### A table of isotopically pure lattice thermal conductivity at 300 K and maximum zone-centre phonon frequency without LO shift for crystals of three elements

In this example we look at 6 crystals of three elements. For each of them the table gives the isotopically pure lattice thermal conductivity at 300 K and maximum zone-centre phonon frequency without LO shift, all calculated with PBEsol using VASP 6.6.1.

| crystal | lattice thermal conductivity at 300 K, single isotopes (W/(m K)) | max. phonon at Γ, no LO shift (cm⁻¹) |
|---|---|---|
| Cs2HgO2 (I4/mmm) | 1.1 | 609.41 |
| Ga2InSb3 (Imm2) | 13.2 | 214.19 |
| Mg2ZnO3 (I4/mmm) | 19.1 | 557.64 |
| Zr2N2O (I4/mmm) | 23.8 | 757.04 |
| AlAgO2 (P6_3/mmc) | 42.4 | 781.98 |
| Al4AsP3 (P-4m2) | 42.7 | 456.26 |

Reading down the column, we find that the maximum zone-centre phonon frequency without LO shift is highest for AlAgO2, at 781.98 cm⁻¹, and lowest for Ga2InSb3, at 214.19 cm⁻¹. For these crystals, the maximum zone-centre phonon frequency without LO shift varies without any clear link to the isotopically pure lattice thermal conductivity at 300 K. A similar isotopically pure lattice thermal conductivity at 300 K does not guarantee a similar maximum zone-centre phonon frequency without LO shift, as AlAgO2 and Al4AsP3 show. With 42.4 W/(m K) and 42.7 W/(m K), their isotopically pure lattice thermal conductivity at 300 K hardly differs, but the maximum zone-centre phonon frequency without LO shift is 781.98 cm⁻¹ and 456.26 cm⁻¹ respectively.